Crystals that contain mercury: calculated Poisson's ratio, shear modulus and band gap

The following table summarises the Poisson's ratio, shear modulus and band gap obtained so far for 8 crystals that contain mercury. Every value comes from a calculation with PBEsol, run in GPAW.

```
crystal     structure  Poisson's ratio  shear modulus (GPa)  band gap (eV)
BeHg3S4         P-43m            0.351                   22           0.43
ZnHgTeSe         Pmm2            0.339                   18           0.00
Al2HgTe4          I-4            0.260                   18           1.18
Cd2Hg2SeS3       P3m1            0.374                   16           0.00
Mg2Hg2SeS3       P3m1            0.375                   15           0.18
ZnCdHgTe3        P3m1            0.334                   16           0.18
Hg2TeS           P3m1            0.380                   13           0.00
Li2HgI4         P-42m            0.321                    5           1.60
```

The table suggests that a larger band gap goes, more often than not, with a lower Poisson's ratio. Against this trend, Mg2Hg2SeS3 combines a larger band gap than ZnHgTeSe (0.18 eV versus 0.00 eV) with a Poisson's ratio that is higher (0.375 versus 0.339).